### Calculated density of states near the Fermi level and minimum optical phonon frequency for crystals that contain palladium

The table holds calculated density of states near the Fermi level and minimum optical phonon frequency for 11 crystals that contain palladium. All runs used PBEsol in the unnamed plane-wave code.

\begin{tabular}{lrr}
\hline
crystal & DOS within 0.2 eV of the Fermi level (states/eV per atom) & min. optical phonon at Γ (cm⁻¹) \\
\hline
NiPd (P4/mmm) & 1.6 & 194.7 \\
PdPt3 (Cu3Au type) & 1.8 & 128.1 \\
PdW2B2 (Immm) & 0.3 & 123.5 \\
TaPd8 (I4/mmm) & 0.8 & 113.6 \\
AlPd8 (I4/mmm) & 1.1 & 111.9 \\
BaPdSiGe2 (I4mm) & 0.4 & 110.5 \\
Ta8Pd (I4/mmm) & 0.7 & 90.8 \\
Cu4PdSn (C2) & 0.3 & 84.3 \\
Ni2Pd3PtSi3 (Amm2) & 0.2 & 82.9 \\
InAuPdSb (P3m1) & 0.3 & 75.8 \\
Pd5PtSi3 (Amm2) & 0.2 & 50.9 \\
\hline
\end{tabular}

I find the highest minimum optical phonon frequency for NiPd (194.7 cm⁻¹) and the lowest for Pd5PtSi3 (50.9 cm⁻¹). As a rule, the density of states near the Fermi level is higher where the minimum optical phonon frequency is higher, with some exceptions. Compare PdW2B2 with Ta8Pd: PdW2B2 has the higher minimum optical phonon frequency (123.5 cm⁻¹ versus 90.8 cm⁻¹), but a density of states near the Fermi level (0.3 states/eV per atom) that is lower than that of Ta8Pd (0.7 states/eV per atom). I cannot tell from these calculations whether all the crystals listed can be made. Some of them exist only on paper.